Table of formation energy and Drude plasma energy for crystals that contain vanadium

The table lists the formation energy and Drude plasma energy of 15 crystals that contain vanadium, calculated with PBEsol in the unnamed code.

```
crystal    structure  formation energy (eV/atom)  Drude plasma energy (eV)
V5In            Cmmm                      0.0472                     3.331
VMoSi4          C2/m                     -0.5651                     3.555
Ta2VCN2           Pm                     -0.8754                     3.568
VSe        NiAs type                     -0.5026                     3.591
V3MoSi2         Fmm2                     -0.4526                     3.612
Ti2V2SiGe       P4mm                     -0.6807                     3.666
Ta2VMoC2        P3m1                     -0.4993                     4.075
Ta2V2CN         P3m1                     -0.7635                     4.168
TiVSiGe         Cmm2                     -0.4101                     4.401
V2GeC           C2/m                     -0.5006                     5.170
VWCN             R3m                     -0.4365                     5.307
VWCS             R3m                     -0.4349                     5.468
VW2N3            R32                     -0.7271                     6.322
V2W           I4/mmm                     -0.0576                     7.291
Nb2VCN2       I4/mmm                     -0.9554                     7.454
```

No clear trend links the formation energy to the Drude plasma energy here.